# Nickel-doped crystals that contain phosphorus and their calculated substitution energy and gap between filled and empty levels

The following table gives the calculated substitution energy and gap between filled and empty levels for each of 6 nickel-doped crystals that contain phosphorus. All values were obtained with r2SCAN in VASP.

```
crystal  crystal structure                      defect  substitution energy (eV)  gap between filled and empty levels (eV)
MgCuP                 Pnma  Ni-doped, cell of 24 atoms                      -0.3                                      0.00
CdSiP2               I-42d  Ni-doped, cell of 40 atoms                       0.9                                      0.23
PtP2                  Pa-3  Ni-doped, cell of 24 atoms                       1.4                                      0.58
AlGa3P4              P-43m  Ni-doped, cell of 32 atoms                       1.9                                      0.06
LiZnP         half-Heusler  Ni-doped, cell of 48 atoms                       2.3                                      0.00
Al4As3P              P-43m  Ni-doped, cell of 32 atoms                       2.4                                      0.15
```

No clear tendency links the substitution energy with the gap between filled and empty levels in this set of crystals. All defects considered here are neutral. Their energies are given for atoms exchanged with the pure elements.